Below are 11 crystals that contain chlorine. For each, formation energy, density and mean nearest-neighbour distance were calculated with PET-MAD-S 1.6, using UPET.

| crystal | formation energy (eV/atom) | density (g/cm³) | mean nearest-neighbour distance (Å) |
|---|---|---|---|
| Ba2BrClF2 (P4mm) | -3.591 | 4.83 | 2.88 |
| CsTlBrCl (P4mm) | -1.664 | 4.58 | 3.17 |
| Cs2SnI4BrCl (I4mm) | -1.379 | 4.47 | 3.02 |
| Cd3Br2Cl2F2 (Fmmm) | -1.515 | 3.92 | 2.38 |
| Cs2YCuCl6 (Fm-3m) | -2.140 | 3.73 | 2.79 |
| Rb2CdPbCl6 (P4/mmm) | -1.721 | 3.61 | 2.86 |
| Y2Cl3 (C2/m) | -2.181 | 3.55 | 2.74 |
| NaLiICl (P4/mmm) | -1.762 | 3.18 | 2.87 |
| LuYCl6 (Fm-3m) | -2.545 | 2.77 | 2.60 |
| CaMgNCl (I-4m2) | -1.368 | 2.77 | 2.27 |
| Na2Cl3 (R-3c) | -1.441 | 2.03 | 2.75 |

In this table, the formation energy does not follow the density in any clear way. CaMgNCl has the highest formation energy in the table, -1.368 eV/atom. The lowest formation energy belongs to Ba2BrClF2, with -3.591 eV/atom. Limitation: the calculations do not establish that each crystal can be made. Some are purely hypothetical.